Results for crystals of the NiAs type: density of states at the Fermi level, lattice parameter c and mean nearest-neighbour distance

This table holds calculated density of states at the Fermi level, lattice parameter c and mean nearest-neighbour distance for 6 crystals of the NiAs type. The calculations were done in GPAW 26.7.0 at the PBE level. Mind that the mean atomic mass is not calculated here. It is fixed by the chemical formula.

| crystal | DOS at the Fermi level (states/eV per atom) | c (Å) | mean atomic mass (u) | mean nearest-neighbour distance (Å) |
|---|---|---|---|---|
| InSb | 0.52 | 7.39 | 118.29 | 3.077 |
| GeSb | 0.44 | 7.13 | 97.19 | 2.921 |
| CdTe | 0.25 | 7.13 | 120.00 | 3.066 |
| CoTe | 0.80 | 5.29 | 93.27 | 2.613 |
| NiTe | 0.58 | 5.28 | 93.15 | 2.654 |
| ZrC | 0.15 | 5.27 | 51.62 | 2.350 |

- The largest mean nearest-neighbour distance in the table belongs to InSb, at 3.077 Å. The smallest belongs to ZrC, at 2.350 Å.
- As a rule, the lattice parameter c is larger where the mean nearest-neighbour distance is larger, though the rule is not strict.
- Compare NiTe with CoTe. The mean nearest-neighbour distance of NiTe is larger (2.654 Å against 2.613 Å), while its lattice parameter c is smaller (5.28 Å against 5.29 Å), contrary to the tendency.